Maximum gap near the Fermi level and maximum atomic spin moment of point defects in crystals that contain nitrogen

The maximum gap near the Fermi level and maximum atomic spin moment given here for 6 point defects in crystals that contain nitrogen are calculated values, obtained with r2SCAN+rVV10 in VASP. Before the present calculations, all structures had been relaxed using PBE.

| crystal | crystal structure | defect | max. gap near the Fermi level (eV) | max. spin moment of an atom (μB) |
|---|---|---|---|---|
| Si3N4 | I-43d | B-doped, cell of 28 atoms | 4.1 | 0.08 |
| SiGe5N8 | I-4 | 10% Ga | 2.3 | 0.08 |
| AlN | wurtzite | Pb-doped, −1.5% biaxial strain in the (0001) plane, cell of 36 atoms | 2.2 | 0.22 |
| MgSiN2 | Pna2_1 | N vacancy (site 1 of 2), cell of 31 atoms | 1.7 | 0.15 |
| YScInN3 | Imm2 | Ge-doped, cell of 30 atoms | 0.8 | 0.26 |
| AlIn3N4 | Pm | In vacancy (site 2 of 3), cell of 31 atoms | 0.3 | 0.52 |

The 3 crystals that contain silicon have a mean maximum atomic spin moment of 0.10 μB, against 0.33 μB for the remaining ones. A larger maximum gap near the Fermi level is in general accompanied by a smaller maximum atomic spin moment. One departure is seen for Pb-doped AlN, whose maximum gap near the Fermi level of 2.2 eV is larger than the 1.7 eV of the N vacancy in MgSiN2, while its maximum atomic spin moment of 0.22 μB is larger than the 0.15 μB of the N vacancy in MgSiN2.